**Crystals of space group Cm that contain selenium: Young's modulus, transverse speed of sound, volume per atom and density**

Listed below are 10 crystals of space group Cm that contain selenium with their Young's modulus, transverse speed of sound, volume per atom and density. These are calculated values, obtained with Stillinger-Weber in LAMMPS 22 Jul 2025.

```
crystal        Young's modulus (GPa)  transverse speed of sound (km/s)  volume per atom (Å³)  density (g/cm³)
Zn4CdSeS4                       82.8                             2.645                 21.46            4.497
Zn3CdHg2Se3S3                   74.8                             2.160                 23.71            6.085
Cd3HgTeSe2S                     67.8                             2.057                 28.48            6.235
Zn3HgTe3Se                      57.0                             1.839                 28.16            6.328
Zn3CdTeSeS2                     88.5                             2.599                 23.94            5.022
Zn2Cd3Te2Se2S                   69.4                             2.189                 27.20            5.574
ZnCd2HgSe4                      71.7                             2.096                 26.49            6.321
Zn4CdTe2Se2S                    84.3                             2.454                 25.38            5.360
Cd2Hg2Te3Se                     48.6                             1.624                 32.29            6.993
Zn6Se5S                         78.1                             2.417                 22.30            5.083
```

- The Young's modulus and the transverse speed of sound tend to rise together: crystals with a higher Young's modulus mostly show a higher transverse speed of sound.
- An exception can be seen in Zn3CdHg2Se3S3, whose Young's modulus (74.8 GPa) is higher than that of Zn2Cd3Te2Se2S (69.4 GPa), while its transverse speed of sound (2.160 km/s) is lower than that of Zn2Cd3Te2Se2S (2.189 km/s).
- The Young's modulus is highest for Zn3CdTeSeS2 and lowest for Cd2Hg2Te3Se, at 88.5 GPa and 48.6 GPa.